**Worked example: c-axis lattice thermal conductivity at 300 K and mean nearest-neighbour distance of crystals that contain indium**

For this exercise we take 10 crystals that contain indium and tabulate their c-axis lattice thermal conductivity at 300 K and mean nearest-neighbour distance. Every value was calculated with PBEsol, using the unnamed plane-wave code.

\begin{tabular}{lrrr}
\hline
crystal & structure & c-axis lattice thermal conductivity at 300 K (W/(m K)) & mean nearest-neighbour distance (Å) \\
\hline
InAgHg2Te4 & I-42m & 1.4 & 2.7710 \\
Ga4In3Sb7 & R3m & 7.4 & 2.6933 \\
Ga2In4Sb3As3 & P3m1 & 6.1 & 2.6322 \\
In5SbAs3P & R3m & 7.7 & 2.6256 \\
GaIn2SbAs2 & P3m1 & 6.8 & 2.6131 \\
GaIn2As3 & I-4m2 & 12.9 & 2.5533 \\
Ga3In2P5 & I-4m2 & 28.4 & 2.4039 \\
GaIn2N3 & I-4m2 & 55.8 & 2.0633 \\
GaIn3N4 & P6\_3mc & 70.7 & 2.0238 \\
Ga7InN8 & P3m1 & 102.7 & 1.9554 \\
\hline
\end{tabular}

Crystals with a larger mean nearest-neighbour distance tend, on the whole, to have a lower c-axis lattice thermal conductivity at 300 K. This does not hold for every pair. Although the mean nearest-neighbour distance of Ga4In3Sb7 (2.6933 Å) is larger than that of Ga2In4Sb3As3 (2.6322 Å), the c-axis lattice thermal conductivity at 300 K of Ga4In3Sb7 is higher: 7.4 W/(m K) against 6.1 W/(m K). Taking the 3 crystals that contain nitrogen on their own, we find a mean c-axis lattice thermal conductivity at 300 K of 76.4 W/(m K). For the remainder the mean is 10.1 W/(m K).